## A table of point defects in crystals that contain aluminium with their distance to the site's neighbours and substitution energy

We start from a table of 12 point defects in crystals that contain aluminium. The columns give the distance to the site's neighbours and substitution energy, which were obtained from SevenNet-l3i5 calculations run in SevenNet.

| crystal | crystal structure | defect | mean distance to neighbours (Å) | substitution energy (eV) |
|---|---|---|---|---|
| Al6Sb2As3P | Cm | Se-doped, cell of 36 atoms | 2.603 | -0.19 |
| LuAl2GaO6 | R3 | Si-doped, cell of 40 atoms | 1.888 | 0.08 |
| AlNi | CsCl type | Co-doped, cell of 32 atoms | 2.478 | 0.08 |
| Al4Ga2As5P | P3m1 | Te-doped, cell of 36 atoms | 2.691 | 0.17 |
| TiNbAlC | P-3m1 | Hf-doped, cell of 32 atoms | 2.205 | 0.23 |
| GaAlAs2 | R3m | Cd-doped, cell of 28 atoms | 2.649 | 0.52 |
| AlRu | R-3m | Ge-doped, −1.5% biaxial strain in the (111) plane, cell of 32 atoms | 2.577 | 0.56 |
| ScAlBi2O6 | R-3 | Pb-doped, cell of 40 atoms | 2.650 | 0.56 |
| AlCuPt2 | P4/mmm | Ag-doped, cell of 32 atoms | 2.756 | 0.86 |
| AlGaInP3 | P3m1 | Hg-doped, cell of 24 atoms | 2.555 | 1.80 |
| Sc2AlInN4 | P2/m | Sn-doped, cell of 32 atoms | 2.265 | 2.90 |
| AlF3 | Cmcm | Pb-doped, cell of 24 atoms | 2.314 | 6.97 |

In this set of crystals, knowing the substitution energy tells us little about the distance to the site's neighbours. The highest substitution energy in the table belongs to Pb-doped AlF3 (6.97 eV). The lowest belongs to Se-doped Al6Sb2As3P (-0.19 eV).

The defects are neutral, and their energies are for atoms exchanged with the pure elements.